This table collects calculated values of mean nearest-neighbour distance, density and band gap for 11 crystals that contain gallium. The calculations used PBE as implemented in the unnamed plane-wave code. No calculation enters the mean atomic mass. It is derived from the formula of each crystal.

| crystal | mean nearest-neighbour distance (Å) | density (g/cm³) | mean atomic mass (u) | band gap (eV) |
|---|---|---|---|---|
| Al2GaCo2Pt (Cmmm) | 2.509 | 9.4 | 72.8 | 0.00 |
| ZnGaTlO4 (R3m) | 2.024 | 7.5 | 57.6 | 0.35 |
| Ga3Cu3Sn2 (P4mm) | 2.744 | 7.3 | 79.7 | 0.00 |
| GaInCuAgO4 (P3m1) | 2.012 | 6.5 | 52.5 | 0.00 |
| GaInN2 (Pmn2_1) | 2.013 | 6.4 | 53.1 | 0.32 |
| AlGaIn2O6 (Pm) | 1.973 | 6.0 | 42.2 | 1.60 |
| Li4GaNi5 (P4/m) | 2.444 | 5.7 | 39.1 | 0.00 |
| ScGaN2 (P4/mmm) | 2.203 | 5.5 | 35.7 | 0.00 |
| Ga2AsN (P3m1) | 2.116 | 5.5 | 57.1 | 0.00 |
| AlGa2AsN2 (P3m1) | 2.034 | 5.0 | 44.9 | 0.00 |
| GaHO2 (Pnma) | 1.408 | 5.0 | 25.7 | 3.26 |

Among these crystals, Ga3Cu3Sn2 reaches the largest mean nearest-neighbour distance. The crystal with the smallest mean nearest-neighbour distance is GaHO2. The mean nearest-neighbour distance mostly falls as the band gap rises. One exception is ZnGaTlO4. Its band gap of 0.35 eV exceeds the 0.00 eV of GaInCuAgO4, but its mean nearest-neighbour distance (2.024 Å) is larger than that of GaInCuAgO4 (2.012 Å).

Band gaps calculated with PBE are usually smaller than measured ones.